## Table of formation energy and density for crystals of space group P2

This page collects 11 crystals of space group P2 together with their formation energy and density, which we calculated with PET-OMAD-S using UPET.

\begin{tabular}{lrr}
\hline
crystal & formation energy (eV/atom) & density (g/cm³) \\
\hline
ZrTaWSi6 & -0.524 & 7.94 \\
GeSn7Sb4 & 0.035 & 7.24 \\
ZnPb5SeS5 & -0.483 & 7.19 \\
Ge7SnSb4 & 0.165 & 6.92 \\
Ge2Sb & 0.181 & 6.86 \\
TiNbWSi6 & -0.581 & 6.60 \\
TiVWSi6 & -0.558 & 6.33 \\
ZrTaVSi6 & -0.564 & 6.33 \\
LaScSi2Ge2 & -0.489 & 5.29 \\
Ca2Ag3AuSi2S8 & -0.819 & 4.59 \\
Mg5ZnSeS5 & -1.276 & 2.62 \\
\hline
\end{tabular}

As a rule of thumb for this table, a higher formation energy goes along with a higher density, though not in every case. The tendency does not hold for Ge2Sb and ZrTaWSi6. Although the formation energy of Ge2Sb is higher (0.181 eV/atom against -0.524 eV/atom), its density is lower than that of ZrTaWSi6 (6.86 g/cm³ against 7.94 g/cm³).

Splitting the table helps here: the 3 crystals that contain sulfur reach a mean density of 4.80 g/cm³, and the remaining ones 6.69 g/cm³. ZrTaWSi6 shows the highest density in this set, 7.94 g/cm³, and Mg5ZnSeS5 the lowest, 2.62 g/cm³.